**Computed maximum shift of a host atom and defect formation energy for a set of lithium interstitials**

The table below collects the calculated maximum shift of a host atom and defect formation energy of 14 lithium interstitials, obtained with PBE in the unnamed code.

| crystal | crystal structure | defect | max. shift of a host atom (Å) | defect formation energy (eV) |
|---|---|---|---|---|
| GeSnO4 | P2_1/c | Li interstitial, cell of 37 atoms | 0.148 | -1.195 |
| GaInCdSe4 | I-4 | Li interstitial, cell of 36 atoms | 0.161 | -0.966 |
| KSn2Cl5 | I4/mcm | Li interstitial, cell of 33 atoms | 0.815 | -0.757 |
| Zn5CdO6 | P3m1 | Li interstitial, cell of 37 atoms | 0.194 | -0.457 |
| Zn3P2 | P4_2/nmc | Li interstitial, cell of 41 atoms | 0.192 | -0.409 |
| AgI | I-4m2 | Li interstitial, +3% biaxial strain in the (001) plane, cell of 33 atoms | 2.761 | -0.292 |
| Si2GeO6 | C2 | Li interstitial, cell of 37 atoms | 0.564 | -0.081 |
| LiTaO3 | R3c | Li interstitial, cell of 41 atoms | 0.487 | -0.054 |
| MgZn5O6 | P3m1 | Li interstitial, cell of 37 atoms | 0.183 | -0.040 |
| MgZnO2 | Cmmm | Li interstitial, cell of 33 atoms | 0.306 | 0.221 |
| NbPS | Immm | Li interstitial, cell of 31 atoms | 0.227 | 0.482 |
| Ca2Mg4AsN3 | Cm | Li interstitial, cell of 51 atoms | 0.412 | 0.620 |
| MoSi2 | P6_222 | Li interstitial, cell of 28 atoms | 0.293 | 4.524 |
| C | diamond | Li interstitial, cell of 33 atoms | 0.090 | 8.306 |

Here the defect formation energy and the maximum shift of a host atom appear to vary independently of each other.